Calculated values (PBE+D3(BJ), CP2K 2026.2) of the minimum direct gap, density and formation energy for 9 crystals that contain sodium follow.

```json
[
  {"crystal": "NaMgHI2", "structure": "P2/m", "minimum direct gap (eV)": 3.0, "density (g/cm³)": 3.918, "formation energy (eV/atom)": -0.95},
  {"crystal": "NaS", "structure": "P6_3/mmc", "minimum direct gap (eV)": 1.3, "density (g/cm³)": 2.162, "formation energy (eV/atom)": -0.98},
  {"crystal": "Na6BrClO2", "structure": "P4/mmm", "minimum direct gap (eV)": 2.1, "density (g/cm³)": 2.588, "formation energy (eV/atom)": -1.56},
  {"crystal": "NaLi7O4", "structure": "P-43m", "minimum direct gap (eV)": 4.7, "density (g/cm³)": 2.146, "formation energy (eV/atom)": -1.82},
  {"crystal": "NaMgHBr2", "structure": "P2/m", "minimum direct gap (eV)": 4.1, "density (g/cm³)": 3.310, "formation energy (eV/atom)": -1.22},
  {"crystal": "Na2La2SeO3", "structure": "Imm2", "minimum direct gap (eV)": 2.4, "density (g/cm³)": 4.345, "formation energy (eV/atom)": -2.34},
  {"crystal": "NaF", "structure": "rock salt", "minimum direct gap (eV)": 6.2, "density (g/cm³)": 2.774, "formation energy (eV/atom)": -2.79},
  {"crystal": "NaMgAs", "structure": "P4/nmm", "minimum direct gap (eV)": 1.1, "density (g/cm³)": 3.021, "formation energy (eV/atom)": -0.65},
  {"crystal": "NaLaSO", "structure": "P4/nmm", "minimum direct gap (eV)": 3.2, "density (g/cm³)": 4.465, "formation energy (eV/atom)": -2.39}
]
```

Of all entries, NaMgAs has the highest formation energy, at -0.65 eV/atom, and NaF the lowest, at -2.79 eV/atom. Where the formation energy is higher, the minimum direct gap is mostly smaller. An exception: NaMgHBr2, with formation energy -1.22 eV/atom, has a minimum direct gap of 4.1 eV, while Na2La2SeO3, with formation energy -2.34 eV/atom, has 2.4 eV. So NaMgHBr2 has the higher formation energy, but its minimum direct gap is larger. Calculations of this kind do not show whether all of these crystals can be made. Some exist only on paper.